### Crystals of three elements: volume per atom and bulk modulus

For 10 crystals of three elements, the volume per atom and bulk modulus were calculated with PET-OMAD-S using UPET 0.3.1, and the results are given below.

| crystal | volume per atom (Å³) | bulk modulus (GPa) |
|---|---|---|
| RuOsSi2 (P4/mmm) | 12.485 | 266.14 |
| HfWO4 (Pc) | 10.773 | 242.38 |
| NbWSi4 (Cmmm) | 13.875 | 186.84 |
| VAlO4 (Cmcm) | 10.780 | 110.36 |
| Mg3Cu2Ag3 (C222) | 15.928 | 81.86 |
| Hg4SeS3 (P-43m) | 26.174 | 55.45 |
| In3SbP2 (C222) | 28.175 | 54.60 |
| CaPbSe2 (P4/mmm) | 27.058 | 47.80 |
| GeSeS (I2_12_12_1) | 24.868 | 18.63 |
| Cs4SnTe4 (P-43m) | 48.993 | 9.44 |

- The bulk modulus ranges from 9.44 GPa for Cs4SnTe4 to 266.14 GPa for RuOsSi2.
- Crystals with a larger volume per atom mostly have a lower bulk modulus.
- In3SbP2 and GeSeS break the pattern. The volume per atom is 28.175 Å³ for In3SbP2 and 24.868 Å³ for GeSeS, yet the bulk modulus of In3SbP2, 54.60 GPa, is higher than the 18.63 GPa of GeSeS.
- Although HfWO4 and VAlO4 are close in volume per atom (10.773 Å³ against 10.780 Å³), their bulk moduli are clearly apart: 242.38 GPa for HfWO4 and 110.36 GPa for VAlO4.
- For the 3 crystals that contain selenium, the mean bulk modulus comes to 40.63 GPa. The remaining crystals have a mean of 135.95 GPa.